## Computed values for crystals of space group P-3m1: volume per atom and density

For 12 crystals of space group P-3m1 we have calculated the volume per atom and density with SevenNet-0, using SevenNet 0.13.0, and the results are collected in the following table. One column stands apart: the mean atomic mass is fixed by the formula and is not a result of the calculations.

```
crystal     mean atomic mass (u)  volume per atom (Å³)  density (g/cm³)
Ta2NbC3                    81.81                11.325           11.994
Au5PdSn6                  150.29                23.376           10.676
CoCuPd                     76.30                13.022            9.729
CoNiTe2                    93.21                18.085            8.558
CoNiAs2                    66.87                14.096            7.877
VCrMo2N4                   43.86                 9.376            7.768
LaCeCu2Sn2                107.26                24.038            7.409
CaCu2Te2                   84.47                24.536            5.717
YScGa2O6                   36.93                12.070            5.081
Li2NbO2                    27.76                 9.282            4.966
Sr2CaO3                    43.89                16.455            4.429
KAlMo2O8                   32.16                16.938            3.153
```

Crystals with a higher mean atomic mass tend to have a larger volume per atom as well, though the rule is not without exceptions. Exceptions exist, and Ta2NbC3 and KAlMo2O8 provide one. Although Ta2NbC3 has the higher mean atomic mass of the two, 81.81 u against 32.16 u, its volume per atom of 11.325 Å³ is smaller than that of KAlMo2O8, 16.938 Å³. Averaged over the 3 crystals that contain copper, the volume per atom comes to 20.532 Å³, compared with 14.556 Å³ for the rest. Calculations of this kind do not show whether all of these crystals can be made, and some of them exist only on paper.